## Crystals that contain oxygen: calculated birefringence, mean nearest-neighbour distance and electronic permittivity

Listed below are birefringence, mean nearest-neighbour distance and electronic permittivity for 10 crystals that contain oxygen. None of the values is measured, since all come from PBE calculations in VASP.

```
crystal    structure  birefringence, extraordinary less ordinary index  mean nearest-neighbour distance (Å)  electronic relative permittivity
ScClO         P4/nmm                                            -0.360                                 2.37                              3.92
ZnCdC2O6         R-3                                            -0.254                                 1.49                              3.38
SrTiO3          P4mm                                            -0.099                                 2.08                              6.00
K3Cr2AgO8      P-3m1                                            -0.075                                 1.94                              3.57
MgTiO3          P4mm                                            -0.070                                 1.89                              4.00
ZrSnPb2O6      Fm-3m                                             0.000                                 2.24                              6.46
BaSrHf2O6      Fm-3m                                             0.000                                 2.26                              4.50
SrO        rock salt                                             0.000                                 2.60                              3.80
MgZn3O4        Pm-3m                                             0.000                                 2.16                              4.92
SiO2           P2_13                                             0.000                                 1.62                              2.18
```

No systematic trend links the birefringence to the mean nearest-neighbour distance in this set.